Here are 8 point defects in crystals that contain copper with their outward shift of the neighbours, gap between filled and empty levels and maximum shift of a host atom. The values come from PBE calculations run in Quantum ESPRESSO 7.5.

| crystal | crystal structure | defect | mean outward shift of neighbours (Å) | gap between filled and empty levels (eV) | max. shift of a host atom (Å) |
|---|---|---|---|---|---|
| AlGaCu2O4 | P2/m | Ga vacancy, cell of 31 atoms | 0.2 | 0.0 | 0.21 |
| ZnCu2O4 | I4_1/amd | Cu-on-Zn antisite, cell of 28 atoms | −0.1 | 0.1 | 0.09 |
| Na4CuAuP2 | C2/m | Au-on-P antisite, cell of 32 atoms | 0.1 | 0.0 | 0.25 |
| AlInCu2O4 | P-3m1 | Al-on-In antisite, cell of 32 atoms | −0.2 | 0.8 | 0.19 |
| LiCuO | Cmme | O vacancy, cell of 23 atoms | −0.1 | 1.4 | 0.24 |
| GaInCu2O4 | Pmma | Ga vacancy, cell of 31 atoms | 0.2 | 0.0 | 0.24 |
| GaCuO2 | P6_3/mmc | Cu vacancy, −1% biaxial strain in the (0001) plane, cell of 31 atoms | 0.1 | 0.0 | 0.05 |
| Cu2O | Pn-3m | O vacancy, cell of 23 atoms | −0.3 | 0.9 | 0.33 |

- As a rule, a larger outward shift of the neighbours goes along with a smaller gap between filled and empty levels in this table, though it doesn't hold for every pair.
- A case that breaks the pattern is the O vacancy in LiCuO. Its outward shift of the neighbours is larger than that of the Al-on-In antisite in AlInCu2O4 (−0.1 Å vs. −0.2 Å), and still its gap between filled and empty levels is larger, 1.4 eV against 0.8 eV for the Al-on-In antisite in AlInCu2O4.
- Taking the 3 crystals that contain gallium as one group, their mean gap between filled and empty levels is 0.0 eV, while the other crystals average 0.6 eV.